### Computed effective hole masses: crystals that contain tungsten

We calculated the effective hole masses for 7 crystals that contain tungsten and collected the results in the table below. The method was LDA, and the program was VASP 6.6.1. All structures had been relaxed with PBE+D3(BJ) before we ran the calculations described here. Unlike the other columns, the mean atomic mass needed no calculation. We worked it out from the formula.

```
crystal     structure  mean atomic mass (u)  hole mass (mₑ)
WSeS            P-6m2                 98.29            0.72
W2SeS3           P2/m                 90.47            0.69
WSeS           P6_3mc                 98.29            0.71
W3MoO8           Imm2                 64.62            0.46
W3MoTe4Se4         Cm                122.81            1.32
W2Mo2SeS7          Pm                 71.91            0.71
W3MoS4O4           Cm                 69.98            0.51
```

The effective hole mass and the mean atomic mass tended to move together. Crystals whose effective hole mass was larger mostly had a mean atomic mass that was higher. The trend breaks for W2Mo2SeS7 and W2SeS3. Although the effective hole mass of W2Mo2SeS7 is larger (0.71 mₑ, compared with 0.69 mₑ for W2SeS3), the mean atomic mass of W2Mo2SeS7 is lower (71.91 u, compared with 90.47 u).